The table lists the density and formation energy of 16 crystals of three elements. All values were calculated with MACE-MPA-0+D3(BJ) in MACE 0.3.16.

| crystal | structure | density (g/cm³) | formation energy (eV/atom) |
|---|---|---|---|
| MgGeP2 | I-42d | 3.058 | −0.297 |
| GeSnO4 | I-4 | 3.710 | −1.667 |
| CaGeO3 | R-3 | 4.532 | −2.512 |
| MgCdTe2 | P3m1 | 4.754 | −0.580 |
| ZrTiO4 | P-4m2 | 5.218 | −3.274 |
| MgGeO3 | Cmcm | 5.232 | −2.259 |
| MgGeN2 | R-3m | 5.400 | −0.574 |
| Sn4Se5S3 | Cm | 5.498 | −0.461 |
| CaSn3Se4 | Pm-3m | 5.590 | −0.904 |
| ZrHf3S8 | P2/m | 5.636 | −1.686 |
| Zn3CdO4 | P-43m | 5.884 | −1.446 |
| Ag4I3Cl | P3m1 | 5.944 | −0.437 |
| LiBiO3 | R-3c | 7.203 | −1.432 |
| TaAlO4 | Pbcn | 7.398 | −3.149 |
| Hf3TiSe8 | P-4m2 | 7.529 | −0.980 |
| Ta2As3P | Cm | 9.953 | −0.560 |

Ta2As3P has the highest density in the table, 9.953 g/cm³. MgGeP2 has the lowest density, 3.058 g/cm³. There is no clear link between the density and the formation energy in these data.

For the 5 crystals that contain germanium, the density averages 4.386 g/cm³. The remaining crystals average 6.419 g/cm³. The density is almost equal for TaAlO4 (7.398 g/cm³) and Hf3TiSe8 (7.529 g/cm³). The formation energy is not: −3.149 eV/atom against −0.980 eV/atom.